## Calculated formation energy and density of states near the Fermi level of crystals that contain arsenic

The table lists the formation energy and density of states near the Fermi level of 14 crystals that contain arsenic, all calculated with r2SCAN in VASP.

```json
[
  {"crystal": "MgGeAs2", "structure": "P3m1", "formation energy (eV/atom)": -0.2333, "DOS within 0.2 eV of the Fermi level (states/eV per atom)": 0.166},
  {"crystal": "MoSiAs", "structure": "P4/nmm", "formation energy (eV/atom)": -0.2547, "DOS within 0.2 eV of the Fermi level (states/eV per atom)": 0.537},
  {"crystal": "Cd3BiAs2P", "structure": "P-6m2", "formation energy (eV/atom)": 0.0521, "DOS within 0.2 eV of the Fermi level (states/eV per atom)": 0.156},
  {"crystal": "Mn4AsC2Cl", "structure": "P-6m2", "formation energy (eV/atom)": -0.1964, "DOS within 0.2 eV of the Fermi level (states/eV per atom)": 0.346},
  {"crystal": "CoRhAs", "structure": "P-62m", "formation energy (eV/atom)": -0.1631, "DOS within 0.2 eV of the Fermi level (states/eV per atom)": 0.638},
  {"crystal": "ZrPd7As2", "structure": "I4/mmm", "formation energy (eV/atom)": -0.5761, "DOS within 0.2 eV of the Fermi level (states/eV per atom)": 0.414},
  {"crystal": "AlGeAsSe", "structure": "P4/mmm", "formation energy (eV/atom)": -0.2063, "DOS within 0.2 eV of the Fermi level (states/eV per atom)": 0.176},
  {"crystal": "MgSiAs2", "structure": "P3m1", "formation energy (eV/atom)": -0.2413, "DOS within 0.2 eV of the Fermi level (states/eV per atom)": 0.125},
  {"crystal": "OsPbAsP", "structure": "P3m1", "formation energy (eV/atom)": 0.1605, "DOS within 0.2 eV of the Fermi level (states/eV per atom)": 0.629},
  {"crystal": "WMoAsP3", "structure": "Cm", "formation energy (eV/atom)": -0.3970, "DOS within 0.2 eV of the Fermi level (states/eV per atom)": 0.165},
  {"crystal": "BaAs2", "structure": "P6/mmm", "formation energy (eV/atom)": -0.8929, "DOS within 0.2 eV of the Fermi level (states/eV per atom)": 0.462},
  {"crystal": "In5As2PN2", "structure": "R3m", "formation energy (eV/atom)": -0.0683, "DOS within 0.2 eV of the Fermi level (states/eV per atom)": 0.103},
  {"crystal": "Ga5As2PN2", "structure": "R3m", "formation energy (eV/atom)": -0.2416, "DOS within 0.2 eV of the Fermi level (states/eV per atom)": 0.068},
  {"crystal": "YCuAs2", "structure": "P4/nmm", "formation energy (eV/atom)": -0.9497, "DOS within 0.2 eV of the Fermi level (states/eV per atom)": 0.228}
]
```

The highest formation energy in the table belongs to OsPbAsP (0.1605 eV/atom), the lowest to YCuAs2 (-0.9497 eV/atom). Across this set, the formation energy does not follow the density of states near the Fermi level in any clear way.